### Survey of density, lattice parameter a, elastic constant C12 and elastic constant C11 across crystals with the bcc structure

This table gives the density, lattice parameter a, elastic constant C12 and elastic constant C11 of 12 crystals with the bcc structure. The values are results of calculations with PET-OMAD-S in UPET.

| crystal | density (g/cm³) | a (Å) | C12 (GPa) | C11 (GPa) |
|---|---|---|---|---|
| Cr | 7.8 | 2.81 | 155.38 | 430 |
| V | 6.5 | 2.96 | 136.24 | 214 |
| Mo | 10.4 | 3.13 | 175.31 | 425 |
| W | 19.4 | 3.16 | 222.52 | 439 |
| Au | 19.3 | 3.24 | 169.25 | 156 |
| Ta | 17.0 | 3.28 | 163.36 | 205 |
| Li | 0.6 | 3.43 | 13.12 | 14 |
| Zr | 7.0 | 3.52 | 88.62 | 66 |
| Mg | 1.8 | 3.55 | 34.88 | 33 |
| Sb | 7.8 | 3.73 | 59.61 | 86 |
| Tl | 11.9 | 3.85 | 33.12 | 36 |
| Na | 1.1 | 4.17 | 7.85 | 8 |

A trend is visible. Crystals with a higher density mostly show a higher elastic constant C12. Tl is an exception. Its density is higher than that of V (11.9 g/cm³ against 6.5 g/cm³). Yet its elastic constant C12, 33.12 GPa, is lower than that of V, 136.24 GPa. The density reaches its maximum for W and its minimum for Li. The two values are 19.4 g/cm³ and 0.6 g/cm³.